Calculated density of states near the Fermi level and formation energy of crystals that contain ruthenium

The following density of states near the Fermi level and formation energy of 13 crystals that contain ruthenium come from calculations I ran in VASP 6.6.1 with AM05.

```
crystal            DOS within 0.2 eV of the Fermi level (states/eV per atom)  formation energy (eV/atom)
Ti5Ru3 (P4/mmm)                                                         0.70                     -0.5670
Al2Ru (Cmcm)                                                            0.36                     -0.5990
FeRu (R-3m)                                                             1.36                      0.1702
FeRu (P4/nmm)                                                           1.06                      0.1114
Ta2CuRu (I4/mmm)                                                        0.71                     -0.0502
Al3Ni2Ru (P4/mmm)                                                       0.38                     -0.6804
CoRuSi4 (P4/mmm)                                                        0.41                     -0.4725
IrRuSi4 (P4/mmm)                                                        0.59                     -0.4377
Al3Co2Ru (P4/mmm)                                                       0.44                     -0.6205
Al6CoRu3 (P3m1)                                                         0.50                     -0.3898
TiRu2Mo (P4/mmm)                                                        0.73                     -0.2561
AlRu (CsCl type)                                                        0.77                     -0.6160
Ta2PtRu (I4/mmm)                                                        0.66                     -0.4704
```

- I find the largest value of formation energy for FeRu (R-3m), 0.1702 eV/atom, and the smallest for Al3Ni2Ru, -0.6804 eV/atom.
- On the whole, the formation energy rises with the density of states near the Fermi level, though not for every pair.
- The tendency does not hold for AlRu and Al6CoRu3. Although AlRu has the higher density of states near the Fermi level, 0.77 states/eV per atom compared with 0.50 states/eV per atom, its formation energy of -0.6160 eV/atom is lower than the -0.3898 eV/atom of Al6CoRu3.
- Mean formation energy: -0.5811 eV/atom for the 5 crystals that contain aluminium, -0.2465 eV/atom for the rest.